Calculated with PBE in Quantum ESPRESSO: volume per atom, formation energy and band gap for 7 crystals that contain yttrium. The mean atomic mass column comes from the formula, not from the calculations.

| crystal | mean atomic mass (u) | volume per atom (Å³) | formation energy (eV/atom) | band gap (eV) |
|---|---|---|---|---|
| Y3Sb2As (Immm) | 97.5 | 28.1 | −1.283 | 0.000 |
| YAgSn (P6_3mc) | 105.2 | 24.1 | −0.617 | 0.000 |
| YScAl2N4 (Pm) | 30.5 | 13.5 | −1.319 | 2.302 |
| YSc4GaN6 (P2/c) | 35.2 | 11.8 | −1.512 | 0.558 |
| LaY2S3 (Immm) | 68.8 | 22.6 | −2.063 | 0.000 |
| YAl2P (P6_222) | 43.5 | 20.8 | −0.350 | 0.000 |
| YIn3N4 (Cmmm) | 61.2 | 13.4 | −0.204 | 0.000 |

Crystals with a larger volume per atom mostly have a higher mean atomic mass, with some exceptions. One exception: the volume per atom of Y3Sb2As is larger than that of YAgSn, 28.1 Å³ against 24.1 Å³, yet its mean atomic mass, 97.5 u, is lower than 105.2 u. Of all entries, Y3Sb2As has the largest volume per atom, 28.1 Å³, and YSc4GaN6 the smallest volume per atom, 11.8 Å³.